### Films that contain oxygen: ionisation energy, minimum direct gap and electron affinity

Below you'll find ionisation energy, minimum direct gap and electron affinity of 10 films that contain oxygen, as calculated with PBEsol in CP2K. For the structures themselves, a prior relaxation with PBE was used.

| crystal | crystal structure | film | ionisation energy (eV) | minimum direct gap (eV) | electron affinity (eV) |
|---|---|---|---|---|---|
| ScAlO3(001) | C2/m | 5.8 Å | 6.6 | 3.3 | 3.26 |
| LaCuSeO(100) | P4/nmm | 8.1 Å | 3.7 | 1.4 | 2.25 |
| Mg5ZnO6(100) | C2/m | 6.4 Å | 5.2 | 3.0 | 2.31 |
| LuTaO4(001) | P2/c | 5.2 Å | 6.8 | 3.2 | 3.63 |
| HfTiO4(100) | C2/m | 5.1 Å | 6.2 | 2.9 | 3.39 |
| Sr2TiSnO6(100) | I4/m | 8.5 Å | 6.3 | 2.3 | 3.97 |
| SnSiO4(010) | Cmmm | 6.5 Å | 7.5 | 1.6 | 5.95 |
| NaTaO3(100) | Cmcm | 3.6 Å | 6.5 | 3.1 | 3.52 |
| Rb2O(10-11) | R-3m | 18.2 Å | 1.7 | 0.3 | 1.42 |
| LaLuO3(11-20) | P3m1 | 3.8 Å | 4.5 | 3.0 | 1.58 |

By and large, the ionisation energy is higher for crystals whose electron affinity is larger. Not every crystal follows the trend. For Sr2TiSnO6(100) the electron affinity is 3.97 eV, larger than the 3.26 eV of ScAlO3(001), and still its ionisation energy (6.3 eV) is lower than that of ScAlO3(001) (6.6 eV). SnSiO4(010) has the highest ionisation energy here (7.5 eV), and Rb2O(10-11) the lowest (1.7 eV).